A look at surface energy, ionisation energy and minimum direct gap in films that contain phosphorus

The following table brings together 6 films that contain phosphorus, with surface energy, ionisation energy and minimum direct gap for each, as calculated with RPBE in the program SIESTA 5.4.2.

```
crystal        crystal structure    film  surface energy (J/m²)  ionisation energy (eV)  minimum direct gap (eV)
In3AsP2(010)                Imm2   6.4 Å                    0.5                     4.9                     1.00
InBP2(11-20)                 R3m   7.4 Å                    0.0                     4.8                     0.78
Ga3SbP2(010)                Imm2  12.2 Å                    0.6                     4.4                     0.71
GaAlP2(11-20)                R3m   5.8 Å                    0.8                     5.4                     0.63
Al2PN(11-20)                 R3m   5.2 Å                    0.7                     5.0                     0.80
ZnP2O6(001)                 C2/c   9.5 Å                    0.9                     7.1                     2.63
```

The highest surface energy in the table belongs to ZnP2O6(001), at 0.9 J/m², while InBP2(11-20) sits at the other end with 0.0 J/m². In most cases, the crystals with the higher ionisation energy are also the ones with the higher surface energy. Not every crystal follows suit. Although In3AsP2(010) exceeds Ga3SbP2(010) in ionisation energy, with 4.9 eV against 4.4 eV, its surface energy of 0.5 J/m² is lower than that of Ga3SbP2(010), which is 0.6 J/m².